Table of transverse speed of sound, mean nearest-neighbour distance, elastic constant C11 and Poisson's ratio for a set of crystals of four elements

Listed below are the transverse speed of sound, mean nearest-neighbour distance, elastic constant C11 and Poisson's ratio of 10 crystals of four elements. All values are calculated, with MACE-MPA-0 as the method and MACE as the program.

| crystal | transverse speed of sound (km/s) | mean nearest-neighbour distance (Å) | C11 (GPa) | Poisson's ratio |
|---|---|---|---|---|
| Ge2Sn2Pb3C3 (P3m1) | 1.3 | 2.37 | 97.7 | 0.3978 |
| Zn2GaAgTe4 (I-42m) | 1.8 | 2.70 | 54.5 | 0.3166 |
| GaCu2BiO4 (P-3m1) | 1.8 | 1.94 | 111.9 | 0.4018 |
| KTiPI (R3m) | 2.2 | 2.80 | 65.5 | 0.2900 |
| GaIn2AsP2 (P3m1) | 2.4 | 2.50 | 103.8 | 0.3113 |
| GdV2BiO8 (I-4m2) | 2.5 | 1.85 | 182.9 | 0.3557 |
| Ti3Ta2CuRu4 (P4mm) | 2.5 | 2.67 | 311.9 | 0.3418 |
| TaCoSi2Ge2 (R3m) | 2.7 | 2.38 | 181.2 | 0.3272 |
| BaCaHf2O6 (P4mm) | 2.8 | 2.18 | 266.7 | 0.3295 |
| CoNiPtRu (P4mm) | 2.9 | 2.59 | 412.8 | 0.2888 |

The largest mean nearest-neighbour distance in the table belongs to KTiPI (2.80 Å), the smallest to GdV2BiO8 (1.85 Å). Where the mean nearest-neighbour distance is larger, the Poisson's ratio is usually lower.

One departure from the trend concerns Zn2GaAgTe4 and CoNiPtRu. With a mean nearest-neighbour distance of 2.70 Å, Zn2GaAgTe4 lies above CoNiPtRu at 2.59 Å, but its Poisson's ratio, 0.3166, is higher than that of CoNiPtRu, 0.2888. The tendency is not followed by Ti3Ta2CuRu4 and GaIn2AsP2 either. For Ti3Ta2CuRu4 the mean nearest-neighbour distance is 2.67 Å and for GaIn2AsP2 it is 2.50 Å, so that Ti3Ta2CuRu4 has the larger mean nearest-neighbour distance. Its Poisson's ratio, however, is higher: 0.3418 for Ti3Ta2CuRu4 against 0.3113 for GaIn2AsP2.